Calculated with r2SCAN+D3(BJ) in VASP 6.6.1, the density, minimum direct gap and mean nearest-neighbour distance of 17 crystals of space group C2/m that contain sulfur are collected in the table below. No calculation is behind the mean atomic mass. It is fixed by the formula.

```
crystal,density (g/cm³),minimum direct gap (eV),mean atomic mass (u),mean nearest-neighbour distance (Å)
Bi4Te3S3,7.0,0.18,131.5,2.8510
W2Se3S,8.9,1.53,106.1,2.4664
Hg3Bi2S2Cl8,5.7,3.48,91.2,2.5878
BiS2,6.3,1.58,91.0,2.4317
HfPtS4,6.7,1.08,83.6,2.4360
ZrHf2Se2S4,5.8,1.18,81.6,2.5632
Pt3SnS8,6.7,1.49,80.0,2.4032
Pt2SnS6,6.2,1.66,77.9,2.4040
Hf2SnS6,5.5,1.73,74.2,2.5204
Cd3Bi2S2Cl8,4.7,3.12,73.5,2.6010
MoSeS,6.0,1.58,69.0,2.4396
Sb2S3,4.4,1.39,67.9,2.4832
ZrHfS4,4.9,1.22,66.3,2.5419
InSb2S4Cl,4.5,1.83,65.3,2.5348
Zn3Bi2S2Cl8,4.5,3.19,64.1,2.5350
Ga2SeS,4.5,1.68,62.6,2.3641
TiSn2S6,4.0,0.94,53.1,2.4967
```

At the top of the mean nearest-neighbour distance range sits Bi4Te3S3 with 2.8510 Å. At the bottom is Ga2SeS with 2.3641 Å. Mean nearest-neighbour distance and density do not appear to be related in any clear way here. W2Se3S and Sb2S3 have nearly the same mean nearest-neighbour distance (2.4664 Å and 2.4832 Å) but clearly different densities (8.9 g/cm³ and 4.4 g/cm³). The series Zn3Bi2S2Cl8 2.5350 Å, Cd3Bi2S2Cl8 2.6010 Å, Hg3Bi2S2Cl8 2.5878 Å replaces one element by the next one down its group. Mean nearest-neighbour distance goes up at some steps and down at others.